## Crystals of space group R-3m: effective electron mass, effective hole mass and minimum direct gap

Using the unnamed code with r2SCAN, the effective electron mass, effective hole mass and minimum direct gap were calculated for 7 crystals of space group R-3m, and the results are collected below.

| crystal | electron mass (mₑ) | hole mass (mₑ) | minimum direct gap (eV) |
|---|---|---|---|
| Sc3BN4 | 0.32 | 0.45 | 1.8 |
| Al4InN5 | 0.53 | 0.65 | 3.8 |
| BaSrO2 | 0.52 | 1.14 | 3.0 |
| ScSiO | 0.78 | 0.86 | 1.1 |
| Sc3GaN4 | 0.37 | 0.69 | 2.0 |
| Sc3InN4 | 0.46 | 0.41 | 2.0 |
| Sc3AlN4 | 0.31 | 0.42 | 1.9 |

Within this set, the minimum direct gap shows no consistent dependence on the effective electron mass. Of all entries, the minimum direct gap is largest for Al4InN5, at 3.8 eV, and smallest for ScSiO, at 1.1 eV.